Density and mean nearest-neighbour distance in a set of crystals of space group P3m1

Below are density and mean nearest-neighbour distance for 15 crystals of space group P3m1. They come from calculations with vdW-DF-C09, carried out in SIESTA. The mean atomic mass is not a calculated result. It follows directly from the formula.

| crystal | mean atomic mass (u) | density (g/cm³) | mean nearest-neighbour distance (Å) |
|---|---|---|---|
| Ag9Pd5 | 107 | 11.166 | 2.7912 |
| W2Se3S | 106 | 9.044 | 2.5079 |
| TaNbP2 | 84 | 7.381 | 2.4104 |
| Si3Pb | 73 | 4.885 | 2.4515 |
| Al3NiRhIr | 72 | 9.203 | 2.5410 |
| CdSiAsCl | 63 | 4.138 | 2.5271 |
| Ti2Se3S | 61 | 4.985 | 2.5042 |
| NiPtRuSi6 | 58 | 6.473 | 2.3968 |
| ZrTiSeS3 | 52 | 4.234 | 2.5087 |
| CaZnCdS3 | 52 | 3.501 | 2.4639 |
| NbVC | 52 | 6.997 | 2.0857 |
| BSbP2 | 49 | 4.510 | 2.1257 |
| MgSnN2 | 43 | 4.902 | 2.0680 |
| MgGeN2 | 31 | 4.211 | 1.8973 |
| MgSiN2 | 20 | 3.019 | 1.7977 |

The highest density in the table belongs to Ag9Pd5 (11.166 g/cm³), the lowest to MgSiN2 (3.019 g/cm³). In most pairs of crystals, the one with the higher mean atomic mass also has the higher density. The tendency does not hold for CdSiAsCl and MgSnN2. Although CdSiAsCl has the higher mean atomic mass, 63 u compared with 43 u, its density of 4.138 g/cm³ is lower than the 4.902 g/cm³ of MgSnN2. CdSiAsCl has the heavier atoms, yet it is less dense than MgSnN2. The volume per atom settles this: 25.17 Å³ for CdSiAsCl against 14.49 Å³ for MgSnN2. Because density is mass per atom over volume per atom, the larger volume is the whole reason. The same kind of departure appears for Si3Pb and NbVC. Here Si3Pb reaches a higher mean atomic mass, 73 u as opposed to 52 u, and still its density is lower, at 4.885 g/cm³ compared with 6.997 g/cm³ for NbVC. Density is mean atomic mass divided by volume per atom. The atoms of Si3Pb are heavier than those of NbVC, but they also occupy 24.77 Å³ each compared with 12.33 Å³. The larger volume per atom is therefore what makes Si3Pb the less dense crystal. Although Si3Pb and Al3NiRhIr share nearly the same mean atomic mass (73 u, 72 u), they differ clearly in density (4.885 g/cm³, 9.203 g/cm³).